# Computed band gap and mean nearest-neighbour distance for crystals that contain tin

For 15 crystals that contain tin, the band gap and mean nearest-neighbour distance were calculated in Quantum ESPRESSO 7.5 with PBE+D3(BJ), and the table collects the results. The mean atomic mass came from the formula, not from the calculations.

```json
[
  {"crystal": "Na2SnH6O6", "structure": "R-3", "band gap (eV)": 3.38, "mean nearest-neighbour distance (Å)": 1.2457, "mean atomic mass (u)": 17.78},
  {"crystal": "SnH4", "structure": "Pban", "band gap (eV)": 4.75, "mean nearest-neighbour distance (Å)": 1.7204, "mean atomic mass (u)": 24.55},
  {"crystal": "Zn4SiSnO8", "structure": "F-43m", "band gap (eV)": 1.36, "mean nearest-neighbour distance (Å)": 1.8897, "mean atomic mass (u)": 38.31},
  {"crystal": "SiSnC2", "structure": "I-42d", "band gap (eV)": 1.31, "mean nearest-neighbour distance (Å)": 1.9672, "mean atomic mass (u)": 42.70},
  {"crystal": "SnCl4", "structure": "P2/c", "band gap (eV)": 2.27, "mean nearest-neighbour distance (Å)": 2.4196, "mean atomic mass (u)": 52.10},
  {"crystal": "ZnSnN2", "structure": "P-6m2", "band gap (eV)": 0.00, "mean nearest-neighbour distance (Å)": 2.0295, "mean atomic mass (u)": 53.03},
  {"crystal": "CuSnO2", "structure": "P4mm", "band gap (eV)": 0.00, "mean nearest-neighbour distance (Å)": 2.0280, "mean atomic mass (u)": 53.56},
  {"crystal": "MgSn3O4", "structure": "Amm2", "band gap (eV)": 0.91, "mean nearest-neighbour distance (Å)": 2.1114, "mean atomic mass (u)": 55.55},
  {"crystal": "SnS2", "structure": "Fd-3m", "band gap (eV)": 1.04, "mean nearest-neighbour distance (Å)": 2.5814, "mean atomic mass (u)": 60.94},
  {"crystal": "SnC", "structure": "P6_3/mmc", "band gap (eV)": 0.00, "mean nearest-neighbour distance (Å)": 2.0658, "mean atomic mass (u)": 65.36},
  {"crystal": "SnO", "structure": "Cmce", "band gap (eV)": 1.17, "mean nearest-neighbour distance (Å)": 2.1638, "mean atomic mass (u)": 67.35},
  {"crystal": "SnSbF", "structure": "P-6m2", "band gap (eV)": 0.00, "mean nearest-neighbour distance (Å)": 2.7946, "mean atomic mass (u)": 86.49},
  {"crystal": "SnTeS", "structure": "P3m1", "band gap (eV)": 0.00, "mean nearest-neighbour distance (Å)": 2.7459, "mean atomic mass (u)": 92.79},
  {"crystal": "SnTe2", "structure": "P6_3mc", "band gap (eV)": 0.00, "mean nearest-neighbour distance (Å)": 3.0007, "mean atomic mass (u)": 124.64},
  {"crystal": "AuSn", "structure": "NiAs type", "band gap (eV)": 0.00, "mean nearest-neighbour distance (Å)": 2.8373, "mean atomic mass (u)": 157.84}
]
```

A higher mean atomic mass tended to go with a smaller band gap. One exception was SnO: its mean atomic mass was higher than that of ZnSnN2 (67.35 u against 53.03 u), yet its band gap was larger (1.17 eV against 0.00 eV). SnCl4 (52.10 u) and ZnSnN2 (53.03 u) were close in mean atomic mass but far apart in band gap, at 2.27 eV and 0.00 eV.